## Point defects in crystals that contain titanium: calculated substitution energy and density of states near the Fermi level

For 18 point defects in crystals that contain titanium, the substitution energy and density of states near the Fermi level were calculated in VASP at the PBE level and are listed below.

```
crystal	crystal structure	defect	substitution energy (eV)	DOS within 0.4 eV of the Fermi level (states/eV per atom)
Ti	fcc	Zn-doped, cell of 27 atoms	-0.513	1.61
BaTi2As2O	P4/mmm	P-doped, cell of 24 atoms	4.935	0.70
ZrTi2H3	Ama2	Mo-doped, cell of 24 atoms	0.579	0.65
TiSi	Cmmm	Hf-doped, cell of 32 atoms	0.297	0.62
Ti3TaSi4	Pmmm	Nb-doped, cell of 32 atoms	0.477	0.61
TiB	Pnma	C-doped, cell of 32 atoms	0.300	0.53
TiNbSi2	Immm	Ta-doped, cell of 32 atoms	0.233	0.52
TiTaRe2	Heusler	W-doped, cell of 32 atoms	0.543	0.47
TiAu4	I4/m	Mn-doped, cell of 30 atoms	0.865	0.44
HfTi2NbN4	P3m1	Mo-doped, cell of 32 atoms	2.612	0.42
TiNbCN	R3m	Mn-doped, cell of 28 atoms	3.211	0.41
Ti2AlC	P6_3/mmc	Ga-doped, cell of 32 atoms	-0.191	0.40
ScTi3N4	Pm-3m	In-doped, cell of 32 atoms	5.423	0.38
Ti3TaSi8	C222	Mn-doped, cell of 24 atoms	1.330	0.37
ZrHfTiN3	P3m1	O-doped, cell of 24 atoms	-1.235	0.37
TiTaAlC	P-3m1	Ga-doped, cell of 32 atoms	-0.060	0.33
TiTaAl6	P4/mmm	Sn-doped, cell of 32 atoms	1.299	0.30
ScTiN2	Pmmn	In-doped, cell of 32 atoms	5.186	0.28
```

The highest substitution energy in the table belongs to In-doped ScTi3N4 (5.423 eV), the lowest to O-doped ZrHfTiN3 (-1.235 eV). There is no evident trend linking substitution energy to density of states near the Fermi level in the data below. Splitting the table, the 5 crystals that contain nitrogen average 3.039 eV in substitution energy, while the remaining ones average 0.776 eV.

Defect energies here are for neutral defects, with atoms exchanged with the pure elements.